For 11 films with (100) faces, mean nearest-neighbour distance and work function were computed using PBE in Quantum ESPRESSO 7.5, and the results are collected below.

| crystal | crystal structure | film | mean nearest-neighbour distance (Å) | work function (eV) |
|---|---|---|---|---|
| Ga3AsN2(100) | I-4m2 | 7.0 Å | 2.0221 | 4.0 |
| VWN2(100) | Imm2 | 5.7 Å | 2.0250 | 4.4 |
| Nb2VN3(100) | Pmn2_1 | 8.7 Å | 2.0807 | 4.0 |
| La2CuO4(100) | I4/mmm | 10.0 Å | 2.1611 | 4.2 |
| HfGaNi2As(100) | I4mm | 7.6 Å | 2.3799 | 4.0 |
| PdPtSiGe(100) | Pmn2_1 | 3.6 Å | 2.4414 | 4.8 |
| GaNi2Bi(100) | Pmn2_1 | 4.0 Å | 2.4656 | 4.3 |
| CaCu2Si2(100) | I4/mmm | 8.1 Å | 2.4938 | 4.1 |
| PdIr2(100) | I4/mmm | 4.1 Å | 2.5826 | 4.9 |
| ZrBrCl(100) | P4/nmm | 11.6 Å | 2.6260 | 3.8 |
| Sr4Sb2O(100) | I4/mmm | 7.5 Å | 2.8691 | 3.1 |

Plotted against each other, mean nearest-neighbour distance and work function show no clear pattern for these crystals. Between Ga3AsN2(100) (2.0221 Å) and Sr4Sb2O(100) (2.8691 Å) lies the whole spread of mean nearest-neighbour distance in this table.